Computed band gap, mean nearest-neighbour distance and surface energy of films that contain indium

We calculated band gap, mean nearest-neighbour distance and surface energy for 8 films that contain indium with PBEsol in GPAW 26.7.0, and the results are collected in the table below.

```
crystal	crystal structure	film	band gap (eV)	mean nearest-neighbour distance (Å)	surface energy (J/m²)
Lu2InPd2(100)	P4/mbm	11.3 Å	0.00	2.795	1.466
GaIn2Te2Se(11-20)	P3m1	8.4 Å	0.00	2.737	0.294
YInN2(001)	I4_1/amd	4.6 Å	0.00	2.251	1.056
AgInTe2(11-20)	R-3m	6.3 Å	0.00	2.853	0.516
YScInN3(010)	Imm2	7.0 Å	1.16	2.271	1.066
InAs(110)	zinc blende	8.6 Å	0.85	2.616	0.546
GaInTl2Se4(110)	P2/m	6.8 Å	1.24	2.631	0.211
InAg3(10-10)	P-3m1	7.8 Å	0.00	2.827	0.623
```

For surface energy, the range runs from 0.211 J/m² for GaInTl2Se4(110) up to 1.466 J/m² for Lu2InPd2(100). There is no obvious pattern connecting surface energy with band gap in the table. The surface energy hardly differs between YInN2(001) (1.056 J/m²) and YScInN3(010) (1.066 J/m²), while the band gap clearly does (0.00 eV and 1.16 eV).